Here is a table of 12 sheets that contain nitrogen with their mean nearest-neighbour distance and layer spacing, all calculated with PET-OMat-S+D3(BJ) in UPET.

| crystal | form | mean nearest-neighbour distance (Å) | layer spacing (Å) |
|---|---|---|---|
| ZrIN | 2 layers | 2.46 | 10.4199 |
| HfIN | 3 layers | 2.44 | 10.3929 |
| HfBrN | 3 layers | 2.37 | 9.7454 |
| ZrBrN | parallel, Br over Zr | 2.39 | 9.7446 |
| Hf2BrN2Cl | 3 layers | 2.34 | 9.4609 |
| Zr2BrN2Cl | 2 layers | 2.36 | 9.4582 |
| Ti2BrN2Cl | 2 layers | 2.23 | 9.2057 |
| ZrNCl | 3 layers | 2.33 | 9.1786 |
| HfNCl | 2 layers | 2.28 | 8.0167 |
| Ti4BrN4Cl3 | 2 layers | 2.16 | 7.8979 |
| SiPbN2 | 2 layers | 1.89 | 7.1462 |
| Zn2NCl | 3 layers | 2.05 | 6.4657 |

The mean nearest-neighbour distance is largest for ZrIN, with 2.46 Å, and smallest for SiPbN2, with 1.89 Å. The layer spacing and the mean nearest-neighbour distance broadly move together here. A larger layer spacing usually means a larger mean nearest-neighbour distance, though not in every case. The trend does not hold everywhere. HfBrN has a larger layer spacing than ZrBrN (9.7454 Å vs. 9.7446 Å), and still its mean nearest-neighbour distance (2.37 Å) is smaller than that of ZrBrN (2.39 Å).